## Single layers and their ionisation energy, electron affinity and minimum direct gap

The table below gives the ionisation energy, electron affinity and minimum direct gap of 12 single layers. All values come from LDA calculations carried out in Quantum ESPRESSO 7.5. All structures enter these calculations after a prior relaxation with PBE.

| crystal | ionisation energy (eV) | electron affinity (eV) | minimum direct gap (eV) |
|---|---|---|---|
| GeSnSe4 | 6.03 | 5.87 | 0.31 |
| WMoS4 | 6.09 | 4.38 | 1.71 |
| ZnSnO2 | 5.44 | 3.05 | 2.64 |
| SnPbO2 | 4.85 | 2.48 | 2.48 |
| SnI2 | 6.26 | 4.34 | 2.32 |
| ScCl3 | 8.37 | 4.60 | 3.79 |
| InS | 6.55 | 5.03 | 1.62 |
| InTe | 5.64 | 4.39 | 1.32 |
| CdSnO2 | 4.99 | 3.59 | 1.50 |
| WMoTe4 | 5.02 | 3.96 | 1.06 |
| CdI2 | 6.61 | 4.30 | 2.48 |
| GeSnO2 | 5.38 | 2.84 | 2.79 |

Among these crystals, ScCl3 has the highest ionisation energy, 8.37 eV, and SnPbO2 the lowest, 4.85 eV. As a rule, though not without exception, the crystals with the larger electron affinity also show the higher ionisation energy. One exception concerns GeSnSe4 and CdI2: GeSnSe4 has the larger electron affinity, 5.87 eV compared with 4.30 eV, but its ionisation energy, 6.03 eV, is lower than the 6.61 eV of CdI2. The tendency fails again for InTe and SnI2. InTe has the larger electron affinity, 4.39 eV against 4.34 eV, while its ionisation energy of 5.64 eV remains lower than the 6.26 eV we find for SnI2. For the 4 crystals that contain oxygen, the ionisation energy averages 5.17 eV. The remaining crystals average 6.32 eV.